## Calculated work function and net spin moment per atom, films with (111) faces

Below: work function and net spin moment per atom for 9 films with (111) faces, as calculated with r2SCAN in VASP. Structures used here came from an earlier relaxation with PBE.

```
crystal         crystal structure                    film  work function (eV)  net moment per atom (μB)
La2CeSn9(111)                   –  8 Å, La at the surface                3.86                      0.10
CeY2Sn9(111)                    –   8 Å, Y at the surface                4.05                      0.10
CeB6(111)                   Pm-3m                   4.8 Å                3.97                      0.13
Ti2In5(111)                     –  8 Å, Ti at the surface                3.72                      0.64
Ni3Pd(111)             Cu3Au type                   4.2 Å                4.98                      0.66
FePd3(111)             Cu3Au type                   9.0 Å                4.92                      1.09
Fe3Pt2Os3(111)                  –  9 Å, Os at the surface                5.57                      1.16
Fe3Pd(111)             Cu3Au type                   8.6 Å                4.75                      2.33
Fe3Pt(111)             Cu3Au type                   8.6 Å                4.93                      2.37
```

In most cases, a crystal with a larger net spin moment per atom also showed a larger work function. One case ran the other way: Fe3Pd(111), with the larger net spin moment per atom (2.33 μB against 0.66 μB for Ni3Pd(111)), had a work function of 4.75 eV, smaller than the 4.98 eV of Ni3Pd(111). The largest work function in the table was found for Fe3Pt2Os3(111), at 5.57 eV. The smallest work function was that of Ti2In5(111), at 3.72 eV. For the 4 crystals that contain iron, the mean work function came to 5.04 eV. For the remaining crystals it came to 4.12 eV.